## Summary of volumes per atom for crystals of three elements

Below are the volumes per atom of 17 crystals of three elements, as calculated using SevenNet-0 in SevenNet 0.13.0. The mean atomic mass is not a calculated result: it follows directly from the chemical formula.

<table>
<tr><th>crystal</th><th>volume per atom (Å³)</th><th>mean atomic mass (u)</th></tr>
<tr><td>Si5GeN8 (Pm)</td><td>10.9</td><td>23.2</td></tr>
<tr><td>TlCu2Se2 (I4/mmm)</td><td>21.4</td><td>97.9</td></tr>
<tr><td>FeSnF4 (Cmmm)</td><td>15.6</td><td>41.8</td></tr>
<tr><td>CuSnO2 (I4mm)</td><td>15.6</td><td>53.6</td></tr>
<tr><td>FeNi6Pt (Cmmm)</td><td>11.5</td><td>75.4</td></tr>
<tr><td>K2AgBi (Cmcm)</td><td>36.6</td><td>98.8</td></tr>
<tr><td>Ta2NiO6 (P4_2/mnm)</td><td>11.7</td><td>57.4</td></tr>
<tr><td>Ni2SiGe (P2_1)</td><td>12.1</td><td>54.5</td></tr>
<tr><td>Al2AsP (P4/mmm)</td><td>17.5</td><td>40.0</td></tr>
<tr><td>CoNiSi2 (Pmc2_1)</td><td>12.0</td><td>43.4</td></tr>
<tr><td>LaCo2P2 (I4/mmm)</td><td>16.0</td><td>63.7</td></tr>
<tr><td>ZrTiO4 (R-3m)</td><td>10.4</td><td>33.8</td></tr>
<tr><td>LiAuF6 (R-3)</td><td>13.4</td><td>39.7</td></tr>
<tr><td>TaSiGe (I4mm)</td><td>15.9</td><td>93.9</td></tr>
<tr><td>HfTi3N4 (C2/m)</td><td>10.2</td><td>47.3</td></tr>
<tr><td>Sc2GeTe4 (Cccm)</td><td>29.8</td><td>96.1</td></tr>
<tr><td>GaAlSb2 (C222)</td><td>24.0</td><td>85.1</td></tr>
</table>

- The largest volume per atom belongs to K2AgBi (36.6 Å³) and the smallest to HfTi3N4 (10.2 Å³).
- Crystals whose mean atomic mass is higher mostly show a larger volume per atom as well.
- Compare FeNi6Pt with Al2AsP: mean atomic mass 75.4 u against 40.0 u, volume per atom 11.5 Å³ against 17.5 Å³. Here the higher mean atomic mass comes with a smaller volume per atom, contrary to the tendency.
- The comparison of Ta2NiO6 with FeSnF4 also runs counter to the pattern. The mean atomic mass is higher for Ta2NiO6 (57.4 u against 41.8 u), whereas the volume per atom of Ta2NiO6 is smaller (11.7 Å³ against 15.6 Å³).
- Although the mean atomic mass of TlCu2Se2 (97.9 u) is close to that of K2AgBi (98.8 u), their volumes per atom differ markedly: 21.4 Å³ against 36.6 Å³.